## Calculated maximum zone-centre phonon frequency without LO shift, mean nearest-neighbour distance and formation energy for crystals that contain tin

We ran PBEsol calculations in the unnamed plane-wave code on 10 crystals that contain tin, and the table shows the resulting maximum zone-centre phonon frequency without LO shift, mean nearest-neighbour distance and formation energy.

```
crystal     structure  max. phonon at Γ, no LO shift (cm⁻¹)  mean nearest-neighbour distance (Å)  formation energy (eV/atom)
CuPd5Sn6        P-3m1                                 217.3                               2.6933                      -0.471
ZrHfGeSnO8        I-4                                 737.6                               1.9270                      -2.614
Sc2SnTe         I-42d                                 232.4                               2.8026                      -0.327
CuAu2Sn3        P-3m1                                 211.2                               2.7022                      -0.177
Ca3SnSe4         Pmmm                                 216.5                               2.9418                      -1.626
In2Au2SnSb      P-4m2                                 138.4                               2.8658                      -0.150
SnPb3            C2/m                                  95.0                               3.3681                      -0.002
CaLiSn          P-6m2                                 352.3                               2.9518                      -0.604
BeAu2SnS4         I-4                                 514.3                               2.2395                      -0.321
Ge2SnSe3       I4/mmm                                 141.6                               2.7473                      -0.288
```

There is a general tendency for the maximum zone-centre phonon frequency without LO shift to be lower in crystals whose formation energy is higher, with some exceptions. BeAu2SnS4 and Ca3SnSe4 break the pattern: BeAu2SnS4 has the higher formation energy of the two (-0.321 eV/atom versus -1.626 eV/atom), and still its maximum zone-centre phonon frequency without LO shift (514.3 cm⁻¹) is higher than that of Ca3SnSe4 (216.5 cm⁻¹).

Although the formation energy of Sc2SnTe (-0.327 eV/atom) is almost equal to that of BeAu2SnS4 (-0.321 eV/atom), the two crystals differ markedly in maximum zone-centre phonon frequency without LO shift: 232.4 cm⁻¹ against 514.3 cm⁻¹. The highest maximum zone-centre phonon frequency without LO shift in the table belongs to ZrHfGeSnO8 (737.6 cm⁻¹), and the lowest to SnPb3 (95.0 cm⁻¹).